The table collects SevenNet-0 results from SevenNet for the distance to the site's neighbours and change in volume per atom of 13 point defects in crystals that contain bismuth.

```
crystal    crystal structure                                                                defect  mean distance to neighbours (Å)  change in volume (%)
K2AgBi                  Cmcm                                                                25% Ge                           2.5610                  −2.4
LuPtBi          half-Heusler                                                              12.5% Ni                           2.8190                  −1.4
FeBi2                 I4/mcm                                            Sn-doped, cell of 24 atoms                           3.3351                  −1.0
In5BiSb4                Imm2                                                                25% Se                           2.8325                  −1.0
Li6BiSb                 R-3m  Te-doped, −0.5% biaxial strain in the (0001) plane, cell of 32 atoms                           2.8278                  −0.5
ScFe2BiO6                 R3                                            Ti-doped, cell of 40 atoms                           2.0272                  −0.4
Bi                      R-3m                                                              12.5% Pb                           3.2110                   0.0
YbBiSb                  Amm2                                            Pb-doped, cell of 36 atoms                           3.5525                   0.6
NaBiS2                  R-3m                                            Se-doped, cell of 28 atoms                           2.9619                   0.9
VBi2AsO8                 I-4                                            Pb-doped, cell of 24 atoms                           2.5440                   1.4
Bi13O20                  I23                                            Te-doped, cell of 33 atoms                           1.9881                   2.9
Bi2SiO5               Cmc2_1                                            Sb-doped, cell of 32 atoms                           2.0083                   5.6
ScFeBi2O6                 R3                                                              4.17% Cl                           2.9214                  12.3
```

- With 3.5525 Å, Pb-doped YbBiSb tops the table in distance to the site's neighbours, and Te-doped Bi13O20 comes last with 1.9881 Å.
- We find no clear connection between the distance to the site's neighbours and the change in volume per atom of these crystals.
- Separating the 5 crystals that contain oxygen from the rest gives mean values of distance to the site's neighbours of 2.2978 Å and 3.0126 Å, respectively.